Calculated electron affinity, band gap and ionisation energy of films that contain aluminium

This table gathers calculated values of the electron affinity, band gap and ionisation energy for 8 films that contain aluminium. All of them come from r2SCAN+D4 calculations run in VASP 6.6.1. These calculations start from structures relaxed in a preceding step with PBEsol.

| crystal | crystal structure | film | electron affinity (eV) | band gap (eV) | ionisation energy (eV) |
|---|---|---|---|---|---|
| LiAlO2(11-20) | R-3m | 4.2 Å | 2.37 | 3.1 | 5.5 |
| Al4C3(11-20) | R-3m | 8.3 Å | 3.69 | 1.2 | 4.9 |
| Al3InN4(11-20) | P3m1 | 8.0 Å | 3.72 | 1.8 | 5.5 |
| AlGa4Sb5(11-20) | R3m | 8.7 Å | 3.98 | 0.8 | 4.8 |
| Al2O3(001) | C2/m | 10.9 Å | 3.39 | 3.5 | 6.9 |
| Al2GaInN4(010) | Cm | 8.1 Å | 3.82 | 1.8 | 5.7 |
| Al2AsP(11-20) | R3m | 3.9 Å | 3.69 | 2.4 | 6.1 |
| InAlSb2(11-20) | P3m1 | 4.5 Å | 3.72 | 1.7 | 5.4 |

The largest band gap in this set belongs to Al2O3(001) (3.5 eV), and the smallest band gap belongs to AlGa4Sb5(11-20) (0.8 eV). Comparing the columns shows that a higher ionisation energy mostly accompanies a larger band gap, even if the pattern has exceptions. The tendency does not hold for LiAlO2(11-20) and Al2GaInN4(010). Here the crystal with the larger band gap is LiAlO2(11-20) (3.1 eV against 1.8 eV), but the ionisation energy of LiAlO2(11-20) (5.5 eV) is lower than that of Al2GaInN4(010) (5.7 eV).